Calculated mean nearest-neighbour distance and density of crystals of space group Cc that contain sulfur

Mean nearest-neighbour distance and density, calculated with SevenNet-l3i5 in SevenNet, for 9 crystals of space group Cc that contain sulfur. Values are below. Not computed: mean atomic mass. It is fixed by the formula. These calculations do not show whether all of these crystals can be made. Some exist only on paper.

```
crystal   mean nearest-neighbour distance (Å)  density (g/cm³)  mean atomic mass (u)
Ba2SO                                    2.70            4.497                 80.68
AgHgAsS3                                 2.37            5.562                 79.93
Ga2TeSeS                                 2.42            4.370                 75.62
GaCuSeS                                  2.34            4.877                 61.08
Al2TeSeS                                 2.39            3.429                 58.52
Cu2SnS3                                  2.33            4.626                 57.00
Zn4SiS6                                  2.26            3.589                 43.81
LiNbSO2                                  2.02            3.921                 32.78
Si2CSO                                   1.80            2.350                 23.25
```

AgHgAsS3 has the highest density in the table, 5.562 g/cm³. Si2CSO has the lowest, 2.350 g/cm³. Where the mean atomic mass is higher, the density is mostly higher as well.

Ba2SO and GaCuSeS go against this. Mean atomic mass: 80.68 u for Ba2SO, 61.08 u for GaCuSeS. Density: 4.497 g/cm³ for Ba2SO, 4.877 g/cm³ for GaCuSeS. So Ba2SO has the higher mean atomic mass but the lower density. Ba2SO is the less dense one. Its atoms are heavier than those of GaCuSeS. But its volume per atom is 29.791 Å³, against 20.794 Å³. Since density is mass over volume per atom, the extra room decides it.